Computed Debye temperature and Poisson's ratio for crystals that contain lead

Below are 14 crystals that contain lead. The Debye temperature and Poisson's ratio in the table come from MACE-MPA-0 calculations run in MACE 0.3.16.

```
crystal	structure	elastic Debye temperature (K)	Poisson's ratio
GeSn3Pb4	Cm	106	0.3832
Cs4SnPb3Br12	Im-3m	131	0.3239
CdPb3Te2Se2	Cm	152	0.3224
Pb6Te4SeS	Cmmm	164	0.2825
AlAg6Pb	Pmm2	166	0.3843
MgSnPb2Te4	P2/m	179	0.2778
Sn4PbSe5	I4/mmm	193	0.3140
Cu4Hg2GePbSe2S6	Cm	199	0.3631
Ge4SnPb	P2_1	217	0.2908
TaPb2BiO6	Pmna	277	0.3280
Nb6GaPb	Pm-3	324	0.2925
Ba2RuPbO6	C2/m	337	0.2915
Ru4Si3Pb	R3	371	0.2928
MgAl4PbO8	F-43m	469	0.3615
```

There is no clear trend between the Debye temperature and the Poisson's ratio here. The Poisson's ratio ranges from 0.2778 for MgSnPb2Te4 up to 0.3843 for AlAg6Pb.